**Longitudinal speed of sound and elastic constant C33 of crystals that contain gallium**

The table lists the longitudinal speed of sound and elastic constant C33 of 16 crystals that contain gallium, calculated with PBEsol in VASP 6.6.1.

<table>
<tr><th>crystal</th><th>structure</th><th>longitudinal speed of sound (km/s)</th><th>C33 (GPa)</th></tr>
<tr><td>GaInAg2Se4</td><td>I-4</td><td>3.703</td><td>67.99</td></tr>
<tr><td>GaIn3As4</td><td>P-4m2</td><td>4.179</td><td>84.38</td></tr>
<tr><td>Al3GaInSb5</td><td>R3m</td><td>4.258</td><td>98.73</td></tr>
<tr><td>AlGaCdS4</td><td>I-4</td><td>4.452</td><td>56.34</td></tr>
<tr><td>GaIn3H12</td><td>R-3m</td><td>4.475</td><td>64.37</td></tr>
<tr><td>Ga4InAs5</td><td>I-4m2</td><td>4.673</td><td>102.69</td></tr>
<tr><td>GaF3</td><td>R-3c</td><td>4.731</td><td>132.64</td></tr>
<tr><td>Ga2SbP</td><td>I-42d</td><td>4.876</td><td>102.44</td></tr>
<tr><td>GaIn2P3</td><td>P-3m1</td><td>4.938</td><td>123.89</td></tr>
<tr><td>AlGa4InP6</td><td>R3</td><td>5.976</td><td>174.26</td></tr>
<tr><td>Mg2GaIn3O8</td><td>R-3m</td><td>6.356</td><td>253.99</td></tr>
<tr><td>AlGa2P3</td><td>P3m1</td><td>6.560</td><td>171.43</td></tr>
<tr><td>AlGa2P2N</td><td>I-4m2</td><td>6.748</td><td>154.18</td></tr>
<tr><td>GaB5As3P3</td><td>P3m1</td><td>7.512</td><td>331.71</td></tr>
<tr><td>ScGaO3</td><td>R3c</td><td>7.552</td><td>251.34</td></tr>
<tr><td>ScAl2Ga3N6</td><td>P-4m2</td><td>7.811</td><td>253.40</td></tr>
</table>

Crystals with a higher longitudinal speed of sound tend to have a higher elastic constant C33. AlGaCdS4 has a higher longitudinal speed of sound than GaInAg2Se4, 4.452 km/s against 3.703 km/s. Its elastic constant C33 is nevertheless lower, 56.34 GPa against 67.99 GPa. The mean longitudinal speed of sound is 4.820 km/s for the 8 crystals that contain indium and 6.280 km/s for the others. Of all entries, ScAl2Ga3N6 has the highest longitudinal speed of sound (7.811 km/s) and GaInAg2Se4 the lowest longitudinal speed of sound (3.703 km/s).